The table lists 13 point defects in crystals that contain lead with their distance to the site's neighbours and substitution energy, calculated with r2SCAN in VASP.

```
crystal    crystal structure                      defect  mean distance to neighbours (Å)  substitution energy (eV)
GaPbBO4                 Pnma  Si-doped, cell of 28 atoms                           1.8164                    -0.523
PbS                rock salt  Ni-doped, cell of 32 atoms                           2.9256                     1.497
Ca3PbO                 Pm-3m   N-doped, cell of 35 atoms                           2.3890                     3.766
Si3Pb                  P-4m2  Ga-doped, cell of 32 atoms                           2.4110                    -0.747
Li2CdPb              Heusler  Al-doped, cell of 32 atoms                           2.9290                     0.478
SnPb3S4                 Cmmm  In-doped, cell of 32 atoms                           2.9485                     0.552
Pb5Se4S                 R-3m  Sb-doped, cell of 30 atoms                           2.9426                     1.787
Si2PbC3                 P3m1  Ga-doped, cell of 36 atoms                           2.0795                     1.097
PbTiO3                  P4mm  Lu-doped, cell of 40 atoms                           2.1426                     1.602
Pb6Te5Se               P-3m1  Bi-doped, cell of 36 atoms                           3.1051                     1.351
Rh3Pb2Se2               R-3m  Al-doped, cell of 28 atoms                           2.7306                    -0.353
Rh3Pb2S2                R-3m  Cl-doped, cell of 28 atoms                           2.4738                     0.410
La5Pb3Cl            P6_3/mcm  Si-doped, cell of 36 atoms                           3.6027                     0.466
```

Sorting by the distance to the site's neighbours gives no clear ordering of the substitution energy. Si-doped La5Pb3Cl has the largest distance to the site's neighbours (3.6027 Å) and Si-doped GaPbBO4 the smallest distance to the site's neighbours (1.8164 Å).